**How crystals of space group P-6m2 that contain antimony compare in lattice parameter a, Debye temperature and band gap**

For 6 crystals of space group P-6m2 that contain antimony, we calculate the lattice parameter a, Debye temperature and band gap with PBEsol, running the calculations in VASP 6.6.1, and collect the results in the table below. One column, the mean atomic mass, stands apart: the formula determines it, not the calculations.

| crystal | a (Å) | mean atomic mass (u) | elastic Debye temperature (K) | band gap (eV) |
|---|---|---|---|---|
| Sn2SbCl | 4.2896 | 98.7 | 163.3 | 0.000 |
| Sn2SbI | 4.2821 | 121.5 | 168.2 | 0.000 |
| Sn2SbBr | 4.2593 | 109.8 | 171.2 | 0.000 |
| BaLiSb | 4.7618 | 88.7 | 224.7 | 0.583 |
| Na3Li3Sb2 | 5.0220 | 41.7 | 243.0 | 0.969 |
| Na2Be2SbAs | 3.9913 | 43.4 | 345.1 | 0.662 |

Where the band gap is larger, the Debye temperature tends to be higher too. Compare Na3Li3Sb2 with Na2Be2SbAs. The band gap is larger for Na3Li3Sb2, 0.969 eV against 0.662 eV, and still the Debye temperature of Na3Li3Sb2 is lower: 243.0 K against 345.1 K.